For this table we took 12 crystals that contain aluminium and ran PBE calculations in VASP 6.6.1 to get their band gap and formation energy. The mean atomic mass in the table was not a calculated result. It followed directly from the formula.

```json
[
  {"crystal": "Mg14ZnAl", "structure": "Amm2", "band gap (eV)": 0.00, "formation energy (eV/atom)": 0.00, "mean atomic mass (u)": 27},
  {"crystal": "Li6AlSn5", "structure": "P3m1", "band gap (eV)": 0.00, "formation energy (eV/atom)": -0.24, "mean atomic mass (u)": 55},
  {"crystal": "AlGa3B2P6", "structure": "Pm", "band gap (eV)": 0.84, "formation energy (eV/atom)": -0.26, "mean atomic mass (u)": 37},
  {"crystal": "Al2In3As4P", "structure": "Imm2", "band gap (eV)": 0.44, "formation energy (eV/atom)": -0.33, "mean atomic mass (u)": 73},
  {"crystal": "Al5GaIn2As6N2", "structure": "Cm", "band gap (eV)": 0.00, "formation energy (eV/atom)": -0.36, "mean atomic mass (u)": 57},
  {"crystal": "AlGaIn2N4", "structure": "Aem2", "band gap (eV)": 0.81, "formation energy (eV/atom)": -0.38, "mean atomic mass (u)": 48},
  {"crystal": "ScAlGa2In2N6", "structure": "Cm", "band gap (eV)": 1.20, "formation energy (eV/atom)": -0.57, "mean atomic mass (u)": 44},
  {"crystal": "Al3CoNiPt", "structure": "P4mm", "band gap (eV)": 0.00, "formation energy (eV/atom)": -0.72, "mean atomic mass (u)": 66},
  {"crystal": "TiAlCoRh", "structure": "P4mm", "band gap (eV)": 0.00, "formation energy (eV/atom)": -0.73, "mean atomic mass (u)": 59},
  {"crystal": "YAl2BN4", "structure": "P3m1", "band gap (eV)": 1.95, "formation energy (eV/atom)": -0.86, "mean atomic mass (u)": 26},
  {"crystal": "AlB2N3", "structure": "I-4m2", "band gap (eV)": 3.21, "formation energy (eV/atom)": -0.99, "mean atomic mass (u)": 15},
  {"crystal": "ScAl2GaSiO8", "structure": "Cm", "band gap (eV)": 3.50, "formation energy (eV/atom)": -2.69, "mean atomic mass (u)": 25}
]
```

There was a rough trend the other way round: a larger band gap tended to come with a lower mean atomic mass. One exception was Al2In3As4P against Mg14ZnAl. Al2In3As4P had the larger band gap (0.44 eV against 0.00 eV), yet its mean atomic mass was higher, 73 u against 27 u. Averaged over the 3 crystals that contain boron, the band gap came to 2.00 eV, and over the rest to 0.66 eV. Whether each of these crystals can be made was not something these calculations could answer, and some of them exist only on paper.